Calculated distance to the site's neighbours, change in volume per atom and density of states near the Fermi level of point defects in crystals that contain nitrogen

Calculations with PBEsol in VASP 6.6.1 were made for 14 point defects in crystals that contain nitrogen, and the distance to the site's neighbours, change in volume per atom and density of states near the Fermi level obtained from them are listed below.

| crystal | crystal structure | defect | mean distance to neighbours (Å) | change in volume (%) | DOS within 0.4 eV of the Fermi level (states/eV per atom) |
|---|---|---|---|---|---|
| Al2AsN | Cm | Sn-doped, cell of 32 atoms | 2.154 | 2.4 | 0.1 |
| HfMoN2 | P-6 | 16.7% Zr | 2.115 | 0.2 | 0.2 |
| AlGa2InAs2N2 | Pmm2 | 25% Hg | 2.303 | 3.3 | 0.2 |
| Zr4HfN5 | R-3m | 25% Sn | 2.950 | 14.0 | 0.2 |
| ZrHf3C2N2 | I4/mmm | S-doped, cell of 32 atoms | 2.451 | 2.8 | 0.2 |
| Hf3TiC2N2 | R3m | 8.33% Zr | 2.276 | 0.3 | 0.3 |
| NbWCN | Pmma | 25% Mo | 2.199 | -0.1 | 0.3 |
| Hf5CN4 | Immm | 12.5% Cl | 2.519 | 4.9 | 0.3 |
| Ti3InN4 | Pm-3m | S-doped, cell of 32 atoms | 2.434 | 3.6 | 0.4 |
| Hf4CrN5 | I4/m | P-doped, cell of 30 atoms | 2.402 | 3.8 | 0.4 |
| HfWN2 | P-6m2 | O-doped, cell of 36 atoms | 2.286 | 0.3 | 0.4 |
| Ti2N | I4_1/amd | 25% C | 2.072 | 1.4 | 0.5 |
| HfTiN | Cmmm | Fe-doped, cell of 24 atoms | 2.026 | -1.4 | 0.5 |
| Ti4V3MoN4 | Pmm2 | 12.5% S | 2.201 | 4.5 | 0.7 |

As a tendency, the distance to the site's neighbours increased along with the change in volume per atom across the table. One exception was Ti4V3MoN4 with 12.5% S: its change in volume per atom was larger than that of S-doped ZrHf3C2N2 (4.5 % against 2.8 %), yet its distance to the site's neighbours, 2.201 Å, was smaller than the 2.451 Å of S-doped ZrHf3C2N2. The largest change in volume per atom in the table was that of Zr4HfN5 with 25% Sn, 14.0 %, and the smallest was that of Fe-doped HfTiN, -1.4 %.